Calculated net spin moment per atom and density of states near the Fermi level of films that contain iron

The table below lists the net spin moment per atom and density of states near the Fermi level of 9 films that contain iron, all calculated with PBEsol in the unnamed plane-wave code.

```json
[
  {"crystal": "Fe3Pt(111)", "crystal structure": "Cu3Au type", "film": "10.6 Å", "net moment per atom (μB)": 2.13, "DOS within 0.2 eV of the Fermi level (states/eV per atom)": 1.24},
  {"crystal": "MnFe2Co(110)", "crystal structure": "P4mm", "film": "3.9 Å", "net moment per atom (μB)": 2.64, "DOS within 0.2 eV of the Fermi level (states/eV per atom)": 1.22},
  {"crystal": "Fe3Ge2(11-20)", "crystal structure": "P-6m2", "film": "3.9 Å", "net moment per atom (μB)": 1.16, "DOS within 0.2 eV of the Fermi level (states/eV per atom)": 1.17},
  {"crystal": "FeCo2Pt(110)", "crystal structure": "Pmmm", "film": "6.3 Å", "net moment per atom (μB)": 1.68, "DOS within 0.2 eV of the Fermi level (states/eV per atom)": 1.13},
  {"crystal": "V2MnFe(110)", "crystal structure": "P4/mmm", "film": "6.0 Å", "net moment per atom (μB)": 0.18, "DOS within 0.2 eV of the Fermi level (states/eV per atom)": 1.02},
  {"crystal": "FeBi2(101)", "crystal structure": "I4/mcm", "film": "8.7 Å", "net moment per atom (μB)": 0.77, "DOS within 0.2 eV of the Fermi level (states/eV per atom)": 0.95},
  {"crystal": "BaFe2As2(100)", "crystal structure": "I4/mmm", "film": "7.8 Å", "net moment per atom (μB)": 0.52, "DOS within 0.2 eV of the Fermi level (states/eV per atom)": 0.78},
  {"crystal": "Fe2SbAs3(100)", "crystal structure": "–", "film": "10 Å, Sb at the surface", "net moment per atom (μB)": 0.17, "DOS within 0.2 eV of the Fermi level (states/eV per atom)": 0.66},
  {"crystal": "TiFeO3(10-11)", "crystal structure": "R-3", "film": "8.3 Å", "net moment per atom (μB)": 0.80, "DOS within 0.2 eV of the Fermi level (states/eV per atom)": 0.31}
]
```

Of all the entries, MnFe2Co(110) reaches the largest net spin moment per atom and Fe2SbAs3(100) the smallest net spin moment per atom, at 2.64 μB and 0.17 μB respectively. On the whole, a higher density of states near the Fermi level goes with a larger net spin moment per atom in this table. V2MnFe(110) and TiFeO3(10-11) run against this tendency: the density of states near the Fermi level of V2MnFe(110) is higher (1.02 states/eV per atom against 0.31 states/eV per atom), yet its net spin moment per atom is smaller (0.18 μB against 0.80 μB).